## Crystals that contain magnesium compared by minimum direct gaps

The table lists minimum direct gaps for 10 crystals that contain magnesium, calculated with HSE06 in the unnamed code. Before the property calculations, each structure was relaxed with PBE. The mean atomic mass follows directly from each formula and is not an output of the calculations.

```
crystal        structure  mean atomic mass (u)  minimum direct gap (eV)
MgZn3O4             R-3m                 35.56                     3.21
MgZn3O4               Cm                 35.56                     2.96
Mg2SnO4             Pbam                 33.05                     4.38
MgMnSe2            Fd-3m                 59.30                     2.08
MgZn6O7             C2/m                 37.76                     3.03
Mg3SeS2             P3m1                 36.00                     3.60
Mg4Bi2O9           P-3c1                 43.94                     2.55
Mg2ZnO3             Immm                 27.00                     4.99
ScAlMgO4             R3m                 22.89                     5.92
Mg2Zn2Si4P3N5         P1                 28.42                     2.82
```

A higher mean atomic mass generally goes with a smaller minimum direct gap here, though not in every case. Not every pair fits. Although the mean atomic mass of Mg3SeS2 is higher than that of Mg2Zn2Si4P3N5 (36.00 u, 28.42 u), its minimum direct gap, 3.60 eV, is larger than the 2.82 eV of Mg2Zn2Si4P3N5. Mean minimum direct gap: 3.86 eV for the 7 crystals that contain oxygen, 2.83 eV for the remaining ones. ScAlMgO4 has the largest minimum direct gap in the table (5.92 eV), and MgMnSe2 has the smallest minimum direct gap (2.08 eV).